Calculated mean nearest-neighbour distance, energy above the bulk and layer spacing of sheets that contain sulfur

For 7 sheets that contain sulfur, the mean nearest-neighbour distance, energy above the bulk and layer spacing come from calculations with PET-OMAD-S+D3(BJ) in UPET. The table collects them.

| crystal | form | mean nearest-neighbour distance (Å) | energy above the bulk (J/m²) | layer spacing (Å) |
|---|---|---|---|---|
| WTeS | 3 layers | 2.504 | 0.96 | 6.33 |
| W2TeS3 | 2 layers | 2.442 | 0.96 | 6.26 |
| WS2 | 5 layers | 2.389 | 0.96 | 5.89 |
| MoSeS | 4 layers | 2.422 | 0.95 | 6.01 |
| HfS2 | 5 layers | 2.517 | 0.70 | 5.56 |
| HfSnSe2S2 | 2 layers | 2.577 | 0.60 | 5.79 |
| BiSbS3 | 3 layers | 2.706 | 0.57 | 8.90 |

- Of the crystals in the table, 3 contain tungsten. They average 0.96 J/m² in energy above the bulk. The remaining crystals average 0.70 J/m².
- Crystals with a higher energy above the bulk mostly have a smaller mean nearest-neighbour distance.
- WTeS and MoSeS go against this. WTeS has a higher energy above the bulk (0.96 J/m² against 0.95 J/m²), yet its mean nearest-neighbour distance is larger (2.504 Å against 2.422 Å).